### Computed lattice parameter a and longitudinal speed of sound for crystals of space group Pm-3m that contain fluorine

Here are 12 crystals of space group Pm-3m that contain fluorine, each with its lattice parameter a and longitudinal speed of sound as calculated with PBEsol in Quantum ESPRESSO 7.5.

```
crystal  a (Å)  longitudinal speed of sound (km/s)
Cs3KF4    5.83                                 3.1
Ba3PbF8   6.10                                 4.2
K3TeF     5.21                                 3.7
Na4HF3    4.65                                 5.7
Na4Cl3F   5.45                                 4.8
Na4IF3    5.42                                 4.1
CsLi3F4   5.08                                 4.5
Rb4IF3    6.38                                 2.9
KLi3F4    4.61                                 6.2
K3NaF4    5.18                                 4.9
HgPb3F8   5.80                                 3.7
Rb4Cl3F   6.39                                 3.2
```

The lattice parameter a mostly goes down as the longitudinal speed of sound goes up. Compare Ba3PbF8 and K3TeF. The longitudinal speed of sound is 4.2 km/s for Ba3PbF8 and 3.7 km/s for K3TeF, so Ba3PbF8 has the higher longitudinal speed of sound. Still, its lattice parameter a of 6.10 Å is larger than the 5.21 Å of K3TeF. The mean longitudinal speed of sound is 4.9 km/s among the 4 crystals that contain sodium and 3.9 km/s among the others. By longitudinal speed of sound, KLi3F4 comes out on top with 6.2 km/s and Rb4IF3 at the bottom with 2.9 km/s.